## A table of outward shift of the neighbours, defect formation energy and maximum shift of a host atom for magnesium vacancies in crystals that contain oxygen

For this exercise we took 8 magnesium vacancies in crystals that contain oxygen and calculated their outward shift of the neighbours, defect formation energy and maximum shift of a host atom with r2SCAN, using VASP 6.6.1. The results are in the table.

| crystal | crystal structure | defect | mean outward shift of neighbours (Å) | defect formation energy (eV) | max. shift of a host atom (Å) |
|---|---|---|---|---|---|
| Mg3ZnS3O | Amm2 | Mg vacancy (next to 2 O), cell of 31 atoms | 0.475 | 5.79 | 0.50 |
| MgTiAl2O6 | P-3m1 | Mg vacancy, cell of 39 atoms | 0.164 | 10.17 | 0.17 |
| Mg2Zn2CdO5 | Cm | Mg vacancy (site 2 of 2), cell of 29 atoms | 0.222 | 8.93 | 0.26 |
| Mg3ZnO4 | Pm-3m | Mg vacancy, cell of 31 atoms | 0.116 | 8.12 | 0.13 |
| Mg2ZnHgO4 | P4/mmm | Mg vacancy, cell of 31 atoms | 0.209 | 4.00 | 0.23 |
| MgRh2O4 | spinel | Mg vacancy, cell of 27 atoms | 0.168 | 5.75 | 0.17 |
| Mg4ZnO5 | R-3m | Mg vacancy (site 1 of 2), cell of 39 atoms | 0.131 | 8.42 | 0.17 |
| Mg2TiSiO6 | R3 | Mg vacancy (site 2 of 2), cell of 39 atoms | 0.096 | 9.40 | 0.15 |

When we sorted the crystals by outward shift of the neighbours, the maximum shift of a host atom mostly rose along with it: where the outward shift of the neighbours was larger, the maximum shift of a host atom was usually larger too. The trend did not hold for every pair. The Mg vacancy in Mg3ZnO4 had the larger outward shift of the neighbours (0.116 Å against 0.096 Å), yet its maximum shift of a host atom (0.13 Å) was smaller than that of the Mg vacancy in Mg2TiSiO6 (0.15 Å). Of all the crystals, the Mg vacancy in Mg3ZnS3O had the largest maximum shift of a host atom (0.50 Å), while the Mg vacancy in Mg3ZnO4 had the smallest (0.13 Å). Each defect was neutral, and each defect energy was taken relative to the pure elements with which atoms were exchanged.